Results for films with (11-20) faces that contain copper: surface energy, work function and mean nearest-neighbour distance

Calculated values of surface energy, work function and mean nearest-neighbour distance are given below for 15 films with (11-20) faces that contain copper. All calculations were performed with PBEsol in the unnamed code.

| crystal | crystal structure | film | surface energy (J/m²) | work function (eV) | mean nearest-neighbour distance (Å) |
|---|---|---|---|---|---|
| CuGeAsSe(11-20) | R3m | 5.9 Å | 0.6 | 5.13 | 2.364 |
| Al6Ni2CuPt(11-20) | P3m1 | 6.1 Å | 1.6 | 4.74 | 2.422 |
| InCuO2(11-20) | P3m1 | 5.1 Å | 0.7 | 4.74 | 1.985 |
| Al6Cu3Ir(11-20) | P3m1 | 4.1 Å | 1.5 | 4.69 | 2.464 |
| ScCu2N2Cl(11-20) | P-6m2 | 6.3 Å | 0.6 | 4.67 | 1.987 |
| CoCu(11-20) | WC type | 6.1 Å | 2.4 | 4.63 | 2.358 |
| Al3Cu2(11-20) | P-3m1 | 6.1 Å | 1.2 | 4.62 | 2.476 |
| Al6CoNiCu2(11-20) | P3m1 | 4.0 Å | 1.7 | 4.59 | 2.409 |
| CoCuSn2(11-20) | P-3m1 | 4.0 Å | 1.3 | 4.52 | 2.496 |
| Co6Cu(11-20) | R-3m | 4.9 Å | 2.7 | 4.52 | 2.359 |
| AlNiCu(11-20) | P3m1 | 6.7 Å | 1.8 | 4.46 | 2.392 |
| CuAu2Sn3(11-20) | R-3c | 3.7 Å | 0.6 | 4.37 | 2.622 |
| Al3Cu4(11-20) | R-3m | 5.4 Å | 1.4 | 4.30 | 2.473 |
| CuAuSn2(11-20) | P312 | 7.3 Å | 0.8 | 4.26 | 2.625 |
| Al3Cu3Ag(11-20) | R3m | 6.9 Å | 1.3 | 4.26 | 2.542 |

Of the listed crystals, CuAuSn2(11-20) has the largest mean nearest-neighbour distance, at 2.625 Å, and InCuO2(11-20) the smallest, at 1.985 Å. Crystals with a larger work function mostly have a smaller mean nearest-neighbour distance. Not all crystals follow this pattern. For Al6Cu3Ir(11-20), the work function is 4.69 eV and thus larger than the 4.52 eV of Co6Cu(11-20), while the mean nearest-neighbour distance of Al6Cu3Ir(11-20) (2.464 Å) is larger than that of Co6Cu(11-20) (2.359 Å).